# Crystals of space group Cm that contain selenium, computed formation energy and band gap

This table holds calculated formation energy and band gap for 7 crystals of space group Cm that contain selenium. The calculations used r2SCAN+D3(BJ) as implemented in GPAW 26.7.0. The mean atomic mass is not a calculated result. It follows from the formula.

| crystal | formation energy (eV/atom) | mean atomic mass (u) | band gap (eV) |
|---|---|---|---|
| Mo2TeSe2S | -0.6962 | 84.9 | 0.52 |
| In2TeSe | -0.5485 | 109.1 | 0.69 |
| ScSb3Te2Se4 | -0.6482 | 98.1 | 0.76 |
| BiSbSe3 | -0.3513 | 113.5 | 0.40 |
| Al6Te2Se3S | -0.7036 | 57.2 | 1.47 |
| Al2Ga4Se3S3 | -0.8345 | 55.5 | 1.74 |
| W2MoSe2S4 | -0.9125 | 83.3 | 1.10 |

Range of the band gap: from 0.40 eV for BiSbSe3 to 1.74 eV for Al2Ga4Se3S3. In most cases, the mean atomic mass is lower where the band gap is larger. Compare In2TeSe and Mo2TeSe2S: band gap 0.69 eV against 0.52 eV, mean atomic mass 109.1 u against 84.9 u. Despite the larger band gap, In2TeSe has the higher mean atomic mass. Averaged over the 4 crystals that contain sulfur, the band gap is 1.21 eV. Averaged over the others, it is 0.62 eV.